Using GPAW and r2SCAN, the formation energy and lattice parameter c were calculated for 9 crystals with the wurtzite structure. The results are tabulated below.

| crystal | formation energy (eV/atom) | c (Å) |
|---|---|---|
| GaAs | -0.4469 | 6.5992 |
| AlP | -0.7505 | 6.3561 |
| InSb | -0.2431 | 7.5857 |
| GeS | -0.0443 | 5.5384 |
| AlN | -1.6106 | 4.9864 |
| AlSb | -0.2718 | 7.1697 |
| AlAs | -0.6296 | 6.5943 |
| NbN | -0.9303 | 5.9850 |
| ZrS | -1.3176 | 7.9920 |

Comparing the formation energy with the lattice parameter c across the table reveals no consistent pattern. The formation energy rises monotonically along AlN -1.6106 eV/atom, AlP -0.7505 eV/atom, AlAs -0.6296 eV/atom, AlSb -0.2718 eV/atom, in which only one element changes down the group.